Transverse speed of sound, shear modulus and lattice parameter a across crystals of space group P422

Ran 13 crystals of space group P422 in UPET 0.3.1 with PET-OMat-S. The table lists the resulting transverse speed of sound, shear modulus and lattice parameter a.

```
crystal,transverse speed of sound (km/s),shear modulus (GPa),a (Å)
Ta8NiPt3,2.3,91.9,6.36
Hf8AlGe3,2.6,81.8,6.66
Nb8GaNi2Si,3.1,79.3,6.27
Nb8AlNi2Si,3.2,77.4,6.28
ZrHfGe2O8,3.3,76.4,5.16
Ta8CoNi3,2.2,71.7,6.19
Ta8Co3Ni,2.1,68.3,6.14
Hf8Al3Ge,2.4,60.8,6.74
TaNbSe8,2.3,33.4,6.02
NiPtRh2Pb8,1.3,20.3,6.91
ZrMoTe8,1.7,19.0,6.62
In8CoCuPd2,1.4,17.1,6.59
In8Co2AgAu,1.3,15.4,6.69
```

Sorting by transverse speed of sound roughly sorts by shear modulus too. A higher transverse speed of sound mostly goes with a higher shear modulus. Compare ZrHfGe2O8 and Ta8NiPt3. ZrHfGe2O8 has the higher transverse speed of sound, 3.3 km/s against 2.3 km/s. But its shear modulus is lower, 76.4 GPa against 91.9 GPa. Largest value of shear modulus is for Ta8NiPt3 (91.9 GPa). Smallest is for In8Co2AgAu (15.4 GPa).